### Results for crystals that contain tungsten: Fermi velocity and density

Each row gives the calculated Fermi velocity and density for one of 18 crystals that contain tungsten. The calculations used AM05, run in SIESTA 5.4.2.

| crystal | structure | mean Fermi velocity (×10⁵ m/s) | density (g/cm³) |
|---|---|---|---|
| WSi2 | P6/mmm | 8.3 | 9.67 |
| WMo2 | CdI2 type | 7.7 | 13.44 |
| LiWO2 | R-3m | 7.4 | 10.29 |
| WMo3 | P2/m | 7.2 | 12.68 |
| TaW | P4/mmm | 6.8 | 17.90 |
| WMo | CsCl type | 6.4 | 14.94 |
| VW3 | Cmmm | 6.1 | 16.57 |
| WSi | WC type | 4.9 | 12.06 |
| HfWSi | I4mm | 4.3 | 13.20 |
| WMoN | R3m | 4.1 | 13.73 |
| NiW | P4/mmm | 3.9 | 15.61 |
| Al2W | antifluorite | 3.9 | 7.12 |
| NiW2 | fluorite | 3.9 | 15.28 |
| NiRuWMo | Pmm2 | 3.5 | 13.34 |
| TaNbRuW | F-43m | 3.3 | 14.66 |
| TaVRuW | F-43m | 3.0 | 14.49 |
| AlWN2 | P3m1 | 2.5 | 8.98 |
| AlRu2W | Heusler | 2.4 | 12.23 |

Of all entries, TaW has the highest density, at 17.90 g/cm³. Al2W has the lowest, at 7.12 g/cm³. The data give no clear trend of density with Fermi velocity. It should be kept in mind that such calculations do not establish whether these crystals can all be made. Some exist only on paper.